Each row is one of 6 crystals that contain gallium. The columns give the mean nearest-neighbour distance, density, effective hole mass and isotopically pure lattice thermal conductivity at 300 K. These are calculated values (PBEsol, VASP).

| crystal | structure | mean nearest-neighbour distance (Å) | density (g/cm³) | hole mass (mₑ) | lattice thermal conductivity at 300 K, single isotopes (W/(m K)) |
|---|---|---|---|---|---|
| AlGa2Sb2As | Imm2 | 2.525 | 5.03 | 0.09 | 23 |
| AlGaB2N4 | R3m | 1.658 | 4.33 | 0.63 | 30 |
| GaAlSb2 | P-4m2 | 2.656 | 4.88 | 0.09 | 34 |
| Ga3AlAs4 | I-42m | 2.453 | 4.89 | 0.11 | 29 |
| Al2Ga3As5 | Imm2 | 2.454 | 4.64 | 0.14 | 29 |
| Sc2GaInN4 | R-3m | 2.216 | 6.18 | 0.61 | 7 |

Split the table into two groups. The 3 crystals that contain arsenic have a mean effective hole mass of 0.11 mₑ. The rest have a mean of 0.44 mₑ. Compare the mean nearest-neighbour distance and effective hole mass columns. Mostly, where the mean nearest-neighbour distance is larger, the effective hole mass is smaller. Not all crystals follow it. Al2Ga3As5 has a larger mean nearest-neighbour distance than Ga3AlAs4, 2.454 Å versus 2.453 Å. Its effective hole mass, however, is larger: 0.14 mₑ versus 0.11 mₑ.